Listed below are the density of states near the Fermi level and mean nearest-neighbour distance of 12 films that contain platinum, as obtained from calculations at the r2SCAN level with the unnamed code.

```
crystal	crystal structure	film	DOS within 0.2 eV of the Fermi level (states/eV per atom)	mean nearest-neighbour distance (Å)
Ag2Pt(001)	–	12 Å, Pt at the surface	0.54	2.829
TiPt3(111)	Cu3Au type	13.5 Å	0.37	2.659
Ni3PtSi4(001)	–	11 Å, Pt at the surface	0.30	2.279
GdPt3(111)	–	9 Å, Gd at the surface	0.80	2.850
PdPt2(110)	I4/mmm	5.9 Å	1.84	2.725
Al2Pt(311)	antifluorite	7.1 Å	0.49	2.463
NiPtSiGe(010)	P2_1/m	7.1 Å	0.51	2.306
PtSi(001)	Pnma	9.0 Å	0.38	2.394
YGaPt2(11-20)	P6_3/mmc	10.8 Å	0.45	2.655
Ta8Pt(100)	I4/mmm	14.4 Å	0.87	2.793
Sc4GaPt3(11-20)	R-3m	4.6 Å	0.73	2.666
AlCu3Pt4(100)	I4/mmm	5.9 Å	0.42	2.571
```

On the whole, a larger mean nearest-neighbour distance is accompanied by a higher density of states near the Fermi level. TiPt3(111) and NiPtSiGe(010) go against this tendency. TiPt3(111) has the larger mean nearest-neighbour distance of the two (2.659 Å against 2.306 Å). Yet its density of states near the Fermi level is lower: 0.37 states/eV per atom against 0.51 states/eV per atom. Of all entries, PdPt2(110) has the highest density of states near the Fermi level and Ni3PtSi4(001) the lowest density of states near the Fermi level, at 1.84 states/eV per atom and 0.30 states/eV per atom respectively.